Calculated volume per atom and density of crystals of the CsCl type

The volume per atom and density of 10 crystals of the CsCl type are shown below. They were computed with VASP at the BLYP+D4 level. The mean atomic mass was not computed in the calculations. It is derived from the formula.

| crystal | volume per atom (Å³) | density (g/cm³) | mean atomic mass (u) |
|---|---|---|---|
| PbSe | 27.05 | 8.78 | 143 |
| TlBr | 35.55 | 6.64 | 142 |
| BiS | 23.31 | 8.59 | 121 |
| InPd | 18.07 | 10.16 | 111 |
| CuPd | 13.58 | 10.39 | 85 |
| AlRu | 13.30 | 7.99 | 64 |
| TiCo | 13.09 | 6.77 | 53 |
| AlNi | 11.63 | 6.12 | 43 |
| AlFe | 11.48 | 5.99 | 41 |
| MgB | 11.66 | 2.50 | 18 |

Most crystals with a higher mean atomic mass also show a larger volume per atom. PbSe and TlBr are an exception. PbSe has the higher mean atomic mass (143 u against 142 u). Yet its volume per atom is smaller, at 27.05 Å³ against 35.55 Å³. TlBr has the largest volume per atom in the table (35.55 Å³). The smallest belongs to AlFe (11.48 Å³).